The values of longitudinal speed of sound, bulk modulus, mean nearest-neighbour distance and formation energy shown here for 13 crystals that contain molybdenum come from SevenNet-0 calculations carried out in SevenNet 0.13.0.

| crystal | structure | longitudinal speed of sound (km/s) | bulk modulus (GPa) | mean nearest-neighbour distance (Å) | formation energy (eV/atom) |
|---|---|---|---|---|---|
| ZrHfW3Mo | R3m | 4.46 | 212 | 2.850 | −0.27 |
| Ta3Mo2 | R-3m | 4.41 | 230 | 2.765 | −0.24 |
| NbMo3 | P-1 | 5.49 | 236 | 2.719 | −0.13 |
| NbMo2 | Fmmm | 5.22 | 216 | 2.708 | −0.14 |
| Co3Ir5Mo8 | Fmm2 | 4.69 | 246 | 2.673 | −0.24 |
| Nb5Pt2Mo | P-4m2 | 4.86 | 209 | 2.652 | −0.40 |
| NbPt2Mo5 | P-4m2 | 5.04 | 244 | 2.573 | −0.29 |
| Ti2MoGe2 | P4/mbm | 5.46 | 150 | 2.572 | −0.66 |
| Al2RuMo5 | P-4m2 | 6.30 | 241 | 2.542 | −0.29 |
| GaMo4P2C | P-3m1 | 6.32 | 239 | 2.348 | −0.36 |
| Nb3MoN4 | P-6m2 | 6.66 | 278 | 2.196 | −0.78 |
| WMo7N8 | Cm | 7.39 | 349 | 2.142 | −0.46 |
| TiMoN | R3m | 7.46 | 261 | 2.053 | −0.98 |

Crystals with a larger mean nearest-neighbour distance mostly show a higher formation energy as well, with some exceptions. This does not hold for ZrHfW3Mo and NbMo2. The mean nearest-neighbour distance of ZrHfW3Mo is larger (2.850 Å against 2.708 Å), but its formation energy of −0.27 eV/atom is lower than the −0.14 eV/atom of NbMo2. Another counter-example: although Nb5Pt2Mo has a larger mean nearest-neighbour distance than Al2RuMo5 (2.652 Å and 2.542 Å respectively), its formation energy is lower, at −0.40 eV/atom compared with −0.29 eV/atom. In this set, TiMoN has the lowest formation energy, at −0.98 eV/atom, and NbMo3 the highest formation energy, at −0.13 eV/atom. Ti2MoGe2 and Al2RuMo5 have almost the same mean nearest-neighbour distance (2.572 Å and 2.542 Å), but their formation energy differs clearly: −0.66 eV/atom against −0.29 eV/atom. Of the crystals in the table, 3 contain nitrogen. Their mean formation energy is −0.74 eV/atom, while that of the others is −0.30 eV/atom.